## Volume per atom and density in a set of crystals of three elements

We consider 8 crystals of three elements. Their volume per atom and density were calculated with the chgnet package at the CHGNet 0.3.0+D3(BJ) level and are listed below. The mean atomic mass is included for reference. It is derived from the formula, not from the calculations.

| crystal | structure | mean atomic mass (u) | volume per atom (Å³) | density (g/cm³) |
|---|---|---|---|---|
| NaBH4 | P4_2/nmc | 6.31 | 8.46 | 1.24 |
| AlB5N6 | P-6m2 | 13.76 | 9.88 | 2.31 |
| AlB3N4 | Pmm2 | 14.43 | 9.89 | 2.42 |
| Ge3SnO8 | P2/m | 38.72 | 10.25 | 6.27 |
| LaAlO3 | R-3c | 42.78 | 10.88 | 6.53 |
| AlPO4 | P3_121 | 20.33 | 12.81 | 2.63 |
| Cd7HgS8 | Cm | 77.75 | 25.40 | 5.08 |
| Bi2Te2S | R-3m | 141.04 | 30.44 | 7.69 |

The highest density is found for Bi2Te2S and the lowest for NaBH4. As the density increases, the mean atomic mass mostly increases too. An exception is Ge3SnO8. Its density of 6.27 g/cm³ exceeds the 5.08 g/cm³ of Cd7HgS8, but its mean atomic mass, 38.72 u, is lower than that of Cd7HgS8, 77.75 u. That Cd7HgS8 is less dense than Ge3SnO8, even with heavier atoms, follows from the greater room its atoms take up: the volume per atom is 25.40 Å³ for Cd7HgS8 and 10.25 Å³ for Ge3SnO8. A mean density of 1.99 g/cm³ is found for the 3 crystals that contain boron, compared with 5.64 g/cm³ for the rest.